For this report, the density of states near the Fermi level, substitution energy and change in volume per atom of 11 bismuth-doped crystals were calculated with PBEsol using Quantum ESPRESSO, and the results are collected in the following table.

| crystal | crystal structure | defect | DOS within 0.4 eV of the Fermi level (states/eV per atom) | substitution energy (eV) | change in volume (%) |
|---|---|---|---|---|---|
| TiC | rock salt | Bi-doped, cell of 32 atoms | 0.23 | 9.31 | 3.7 |
| Hf2Nb2CN3 | Pm | Bi-doped, cell of 32 atoms | 0.27 | 6.60 | 3.3 |
| HfTiCN | I-4m2 | Bi-doped, cell of 32 atoms | 0.27 | 7.53 | 3.8 |
| Na2CdPb | F-43m | Bi-doped, cell of 32 atoms | 0.28 | 0.20 | 2.7 |
| Zr2TaNbN4 | Pmm2 | Bi-doped, cell of 32 atoms | 0.34 | 6.45 | 3.0 |
| TiWN2 | P-6m2 | Bi-doped, cell of 36 atoms | 0.35 | 7.26 | 3.0 |
| ZrHfTiN3 | P3m1 | Bi-doped, cell of 24 atoms | 0.35 | 8.09 | 5.5 |
| TaW2MoN4 | P-3m1 | Bi-doped, cell of 32 atoms | 0.43 | 6.68 | 3.3 |
| TiMoN2 | P-6m2 | Bi-doped, cell of 36 atoms | 0.44 | 7.34 | 3.8 |
| TaWMoN3 | P3m1 | Bi-doped, cell of 24 atoms | 0.47 | 6.45 | 4.2 |
| Sc5Pb3 | P6_3/mcm | Bi-doped, cell of 32 atoms | 0.79 | -0.40 | 0.0 |

There is a tendency in the table for a higher substitution energy to go together with a larger change in volume per atom, even if not every crystal fits it. An example that breaks the trend is Bi-doped TiWN2, whose substitution energy of 7.26 eV is higher than the 6.45 eV of Bi-doped TaWMoN3, but whose change in volume per atom of 3.0 % is smaller than the 4.2 % of Bi-doped TaWMoN3. The mean change in volume per atom of the other crystals is 2.1 %, while the 8 that contain nitrogen reach a mean of 3.7 %. Of all the crystals in the table, Bi-doped ZrHfTiN3 has the largest change in volume per atom at 5.5 %, while Bi-doped Sc5Pb3 has the smallest change in volume per atom at 0.0 %.